# Band gap, electron affinity and ionisation energy of films with (100) faces

The values of band gap, electron affinity and ionisation energy shown here for 10 films with (100) faces were obtained from calculations with PBEsol, run in GPAW 26.7.0. Before these calculations, all structures were relaxed with LDA.

```
crystal	crystal structure	film	band gap (eV)	electron affinity (eV)	ionisation energy (eV)
YBiTeO2(100)	I4mm	3.9 Å	1.75	2.752	4.5
Si2GeC(100)	Pmn2_1	8.4 Å	0.33	4.447	4.8
GaInSb2(100)	Pmn2_1	8.8 Å	0.98	3.840	4.8
GaCu2BSe4(100)	I-4	13.3 Å	0.28	4.683	5.0
GaTlSe2(100)	I4/mcm	7.8 Å	0.76	4.789	5.6
Sc2SeS2(100)	I-4m2	7.6 Å	0.44	5.251	5.7
Li2HfO3(100)	C2/m	4.7 Å	3.99	1.852	5.8
PbClF(100)	P4/nmm	10.0 Å	3.37	2.862	6.2
ZrTiO4(100)	I-4m2	3.9 Å	3.55	3.641	7.2
TiO2(100)	C2/m	17.3 Å	2.74	4.784	7.5
```

- In electron affinity, the table spans from Li2HfO3(100), at 1.852 eV, up to Sc2SeS2(100), at 5.251 eV.
- Crystals with a larger electron affinity tend to have a smaller band gap, though not in every case.
- A departure from this pattern is seen for GaTlSe2(100) and Si2GeC(100). Their electron affinities are 4.789 eV and 4.447 eV, so GaTlSe2(100) has the larger electron affinity, but the band gaps are 0.76 eV and 0.33 eV, so the band gap of GaTlSe2(100) is larger.